**Density and mean nearest-neighbour distance across crystals of space group I4/mmm that contain germanium**

For this table we took 9 crystals of space group I4/mmm that contain germanium and ran PET-OMat-S calculations in UPET to get their density and mean nearest-neighbour distance.

```
crystal   density (g/cm³)  mean nearest-neighbour distance (Å)
Ca2GeO4             4.253                               2.0044
SrCo2Ge2            6.506                               2.5241
CaNi2Ge2            5.998                               2.5279
Pt2Ge              14.993                               2.5617
SrNi2Ge2            6.433                               2.5651
BaNi2Ge2            6.464                               2.5884
YRh2Ge2             8.220                               2.6058
ThPd2Ge2           10.226                               2.6657
SiGe2               4.941                               2.7126
```

We looked for a link between density and mean nearest-neighbour distance and, for these crystals, did not find a clear one. In the series CaNi2Ge2 5.998 g/cm³, SrNi2Ge2 6.433 g/cm³, BaNi2Ge2 6.464 g/cm³, where only one element changed down a group, the density went up each time.